Listed are 6 crystals of space group R3c with their band gap and effective hole mass, each calculated with AM05 in VASP 6.6.1. The geometries come from an earlier relaxation with r2SCAN.

```json
[
  {"crystal": "Au3PS3", "band gap (eV)": 1.7, "hole mass (mₑ)": 1.16},
  {"crystal": "LiNbO3", "band gap (eV)": 3.5, "hole mass (mₑ)": 1.80},
  {"crystal": "Ag3PS3", "band gap (eV)": 1.2, "hole mass (mₑ)": 0.59},
  {"crystal": "Ag3AsO3", "band gap (eV)": 1.8, "hole mass (mₑ)": 1.06},
  {"crystal": "Cu3PS3", "band gap (eV)": 1.2, "hole mass (mₑ)": 0.62},
  {"crystal": "ScAlO3", "band gap (eV)": 4.7, "hole mass (mₑ)": 1.11}
]
```

No crystal in the table exceeds the effective hole mass of LiNbO3 (1.80 mₑ), and none falls below that of Ag3PS3 (0.59 mₑ). A larger effective hole mass mostly goes with a larger band gap. A counterexample is Au3PS3, whose effective hole mass of 1.16 mₑ is larger than the 1.06 mₑ of Ag3AsO3, while its band gap, 1.7 eV, is smaller than the 1.8 eV found for Ag3AsO3. In the series Cu3PS3 0.62 mₑ, Ag3PS3 0.59 mₑ, Au3PS3 1.16 mₑ, one element descends its group while the effective hole mass changes direction along the way. AM05 usually gives band gaps smaller than those measured.